## Maximum zone-centre phonon frequency without LO shift and minimum optical phonon frequency of crystals that contain sulfur

Listed below are 16 crystals that contain sulfur together with their maximum zone-centre phonon frequency without LO shift and minimum optical phonon frequency. The values come from PBEsol calculations performed in VASP. The mean atomic mass requires no calculation beyond the chemical formula of each crystal.

| crystal | mean atomic mass (u) | max. phonon at Γ, no LO shift (cm⁻¹) | min. optical phonon at Γ (cm⁻¹) |
|---|---|---|---|
| Ta2SO4 (C2/m) | 65.42 | 933 | -316.4 |
| GeSnTeS (P4/mmm) | 87.75 | 138 | -147.0 |
| LaSCl (P4/nmm) | 68.81 | 293 | -51.5 |
| SnPb2S3 (I4/mmm) | 104.88 | 200 | -45.5 |
| NaNbS3 (R3c) | 42.42 | 459 | 10.6 |
| Hg4TeSe2S (P-42m) | 140.00 | 230 | 12.4 |
| Zn6CdHgS8 (P3m1) | 60.11 | 344 | 20.2 |
| CdHg2S3 (P3m1) | 101.63 | 284 | 24.1 |
| BeCd3Se2S2 (P3m1) | 71.04 | 575 | 26.3 |
| Zn3CdTeS3 (P3m1) | 66.54 | 333 | 36.9 |
| Zr2HfS6 (P-3m1) | 61.48 | 324 | 38.9 |
| HfCu2HgS4 (I-42m) | 79.30 | 371 | 39.7 |
| Pb2SeS (R-3m) | 131.36 | 189 | 54.6 |
| Zn4SeS3 (Pm) | 54.58 | 329 | 56.5 |
| Mg3CdSe3S (R3m) | 56.79 | 315 | 58.7 |
| Y2Ti2S2O5 (I4/mmm) | 37.97 | 868 | 73.3 |

The maximum zone-centre phonon frequencies without LO shift range from 138 cm⁻¹ for GeSnTeS to 933 cm⁻¹ for Ta2SO4. A higher maximum zone-centre phonon frequency without LO shift usually goes with a lower mean atomic mass in this table. The trend does not hold for BeCd3Se2S2 and Mg3CdSe3S. Although the maximum zone-centre phonon frequency without LO shift of BeCd3Se2S2 is higher (575 cm⁻¹ compared with 315 cm⁻¹), its mean atomic mass of 71.04 u is higher than the 56.79 u of Mg3CdSe3S. In the table of phonon frequencies, negative values denote imaginary frequencies. Where these appear, the structure is not stable in the form given.